In this experiment 9 crystals that contain chlorine were calculated with PET-OMAD-S in UPET, and their Debye temperature and bulk modulus are set out below.

| crystal | structure | elastic Debye temperature (K) | bulk modulus (GPa) |
|---|---|---|---|
| CsK3I2Cl2 | I4/mmm | 145 | 14.8 |
| GeSnSbCl | Amm2 | 214 | 53.8 |
| Cs2InAgBr3Cl3 | Cmcm | 170 | 26.6 |
| LaCl3 | P6_3/m | 208 | 25.2 |
| BaSbCl | Cc | 134 | 26.3 |
| K2InAgCl6 | Fm-3m | 195 | 31.8 |
| Cs2Cu2Br3Cl3 | Fmm2 | 156 | 15.9 |
| Cs2AgSbCl6 | Fm-3m | 174 | 29.6 |
| Cs2InTlCl6 | P4/mmm | 153 | 23.3 |

The bulk modulus and the Debye temperature broadly go together: crystals whose bulk modulus is higher mostly have a higher Debye temperature. A departure from this is found for BaSbCl and Cs2Cu2Br3Cl3. Although the bulk modulus of BaSbCl is higher (26.3 GPa versus 15.9 GPa), its Debye temperature is lower (134 K versus 156 K). Similar values of bulk modulus need not imply similar values of Debye temperature: Cs2InAgBr3Cl3 and BaSbCl have 26.6 GPa and 26.3 GPa, but 170 K and 134 K.